Listed here are net spin moments per atom for 9 crystals of space group C2/m. The values were obtained from calculations with LDA in VASP. Structural relaxation had been carried out separately, with PBEsol, prior to these calculations. The mean atomic mass was obtained from the formula, not from the calculations.

```
crystal	net moment per atom (μB)	mean atomic mass (u)
FeCoPt	1.54	103.3
V2CoO6	0.33	28.5
TiV3O8	0.23	27.4
V3MoSe8	0.22	73.4
Mn5Se8	0.16	69.7
Cu2P2O7	0.15	27.4
TiVSn2S8	0.09	49.4
HfVSn2S8	0.08	60.3
Mn2CoIr	0.00	90.3
```

No clear relation between the mean atomic mass and the net spin moment per atom is seen in this table.